The table lists the distance to the site's neighbours, density of states near the Fermi level, substitution energy and change in volume per atom of 11 antimony-doped crystals that contain sulfur. All values were calculated with rev-vdW-DF2 in VASP 6.6.1.

| crystal | crystal structure | defect | mean distance to neighbours (Å) | DOS within 0.4 eV of the Fermi level (states/eV per atom) | substitution energy (eV) | change in volume (%) |
|---|---|---|---|---|---|---|
| VWTe2S2 | P-6m2 | Sb-doped, cell of 24 atoms | 2.644 | 0.533 | 3.0 | 5.538 |
| SnTeS | P3m1 | Sb-doped, cell of 24 atoms | 2.866 | 0.513 | −0.2 | 1.766 |
| VSnSe2S2 | P-3m1 | Sb-doped, cell of 24 atoms | 2.613 | 0.483 | 1.0 | 0.554 |
| NbWTe3S | P3m1 | Sb-doped, cell of 24 atoms | 2.906 | 0.472 | 0.6 | −0.897 |
| TiMoTeS3 | P3m1 | Sb-doped, cell of 24 atoms | 2.496 | 0.428 | 3.7 | 2.004 |
| VMoS4 | P-6m2 | Sb-doped, cell of 24 atoms | 2.554 | 0.381 | 4.5 | 4.330 |
| TiMoSe2S2 | P3m1 | Sb-doped, cell of 24 atoms | 2.979 | 0.349 | 1.3 | 0.989 |
| NbMoSe2S2 | P3m1 | Sb-doped, cell of 24 atoms | 2.946 | 0.348 | 1.5 | 0.739 |
| HfTiSe2S2 | P2/m | Sb-doped, cell of 24 atoms | 2.704 | 0.261 | 3.5 | 2.605 |
| Pt3Se4S2 | P3m1 | Sb-doped, cell of 36 atoms | 2.659 | 0.248 | 0.2 | 1.297 |
| NbWMo2S8 | Pmm2 | Sb-doped, cell of 24 atoms | 2.589 | 0.209 | 4.7 | 4.425 |

Most crystals with a larger change in volume per atom also have a higher substitution energy. The rule is not strict. Sb-doped SnTeS and Sb-doped VSnSe2S2 go against this tendency. The change in volume per atom of Sb-doped SnTeS is larger, 1.766 % against 0.554 %. Yet its substitution energy is lower, −0.2 eV against 1.0 eV. The substitution energy of Sb-doped NbWMo2S8 is 4.7 eV, the highest in the table. The substitution energy of Sb-doped SnTeS is −0.2 eV, the lowest.

The pure elements serve as the source and sink of atoms. The defects themselves are neutral.